Listed below are 13 films with (010) faces, each with its ionisation energy, electron affinity and band gap, all calculated with HSE06 as implemented in VASP. Prior to these calculations, all structures were relaxed with r2SCAN.

```
crystal           crystal structure    film  ionisation energy (eV)  electron affinity (eV)  band gap (eV)
V2O5(010)                      Pmmn  11.7 Å                     7.6                   5.047          2.557
TaVO5(010)                   P2_1/m   7.4 Å                     7.7                   4.590          3.095
ZnCdO2(010)                      Cm   6.8 Å                     6.8                   4.509          2.283
ZnHg2Te3(010)                  Imm2  20.6 Å                     5.4                   4.341          1.024
TiO2(010)                      Pbcn   5.6 Å                     8.4                   4.138          4.234
Al3Sb2As(010)                  Imm2  12.7 Å                     5.3                   4.002          1.339
Al4Sb2AsP(010)                   Cm   8.3 Å                     5.5                   3.946          1.591
MgGeP2(010)                  Pna2_1  16.3 Å                     5.9                   3.797          2.098
Sc2Ge2Te4Se(010)                 Cm   8.6 Å                     5.2                   3.640          1.600
CdSb(010)                      Pbca   4.1 Å                     4.9                   3.362          1.508
BaNiF4(010)                  Cmc2_1  14.4 Å                     8.1                   2.756          5.371
Sc4InN5(010)                   Immm   9.0 Å                     4.4                   2.569          1.843
YScInN3(010)                   Imm2   9.5 Å                     4.4                   2.002          2.405
```

Separating out the 4 crystals that contain oxygen gives a mean ionisation energy of 7.6 eV for this group and 5.5 eV for the others. In general, the band gap increases with the ionisation energy, although the correspondence is not strict. Al4Sb2AsP(010) departs from this tendency. Its ionisation energy is higher than that of YScInN3(010) (5.5 eV against 4.4 eV), yet its band gap is smaller (1.591 eV against 2.405 eV). Another such case is that of ZnHg2Te3(010) and Sc4InN5(010). The ionisation energy of ZnHg2Te3(010), 5.4 eV, is higher than that of Sc4InN5(010), 4.4 eV, whereas the band gap of ZnHg2Te3(010) (1.024 eV) is smaller than that of Sc4InN5(010) (1.843 eV).